Let's start with the table. It has 14 tellurium-doped crystals that contain oxygen, and the gap between filled and empty levels, change in volume per atom and distance to the site's neighbours for each come from calculations with r2SCAN in the unnamed plane-wave code.

| crystal | crystal structure | defect | gap between filled and empty levels (eV) | change in volume (%) | mean distance to neighbours (Å) |
|---|---|---|---|---|---|
| Bi2SeO2 | I4/mmm | Te-doped, cell of 25 atoms | 0.689 | 2.0 | 3.594 |
| ThSeO | P4/nmm | Te-doped, cell of 24 atoms | 1.133 | 2.0 | 3.333 |
| NiO | R-3m | Te-doped, cell of 28 atoms | 0.000 | 5.6 | 2.356 |
| MgO | rock salt | Te-doped, cell of 54 atoms | 1.782 | 4.5 | 2.355 |
| ZnO | wurtzite | Te-doped, cell of 36 atoms | 0.453 | 3.5 | 2.336 |
| Cu2O | Pn-3m | Te-doped, cell of 24 atoms | 0.000 | 5.0 | 2.207 |
| In2O3 | R-3c | Te-doped, cell of 40 atoms | 0.000 | 1.7 | 2.191 |
| MgO2 | Pa-3 | Te-doped, cell of 48 atoms | 0.065 | 3.5 | 2.165 |
| SnO2 | P4_2/mnm | Te-doped, cell of 24 atoms | 1.185 | 2.5 | 2.143 |
| GeO2 | Pbcn | Te-doped, cell of 24 atoms | 1.689 | 6.8 | 2.104 |
| SrTiO3 | I4/mcm | Te-doped, cell of 40 atoms | 0.251 | 3.0 | 2.101 |
| Ta2O5 | C2/c | Te-doped, cell of 28 atoms | 0.000 | 0.9 | 2.051 |
| WO3 | P6/mmm | Te-doped, cell of 24 atoms | 1.027 | −0.8 | 1.905 |
| K3NaSe2O8 | P-3m1 | Te-doped, cell of 42 atoms | 4.080 | 1.7 | 1.814 |

For the gap between filled and empty levels, the 3 crystals that contain selenium give a mean of 1.967 eV, and all the others a mean of 0.587 eV. Gap between filled and empty levels and distance to the site's neighbours don't seem to be connected in any clear way for these crystals.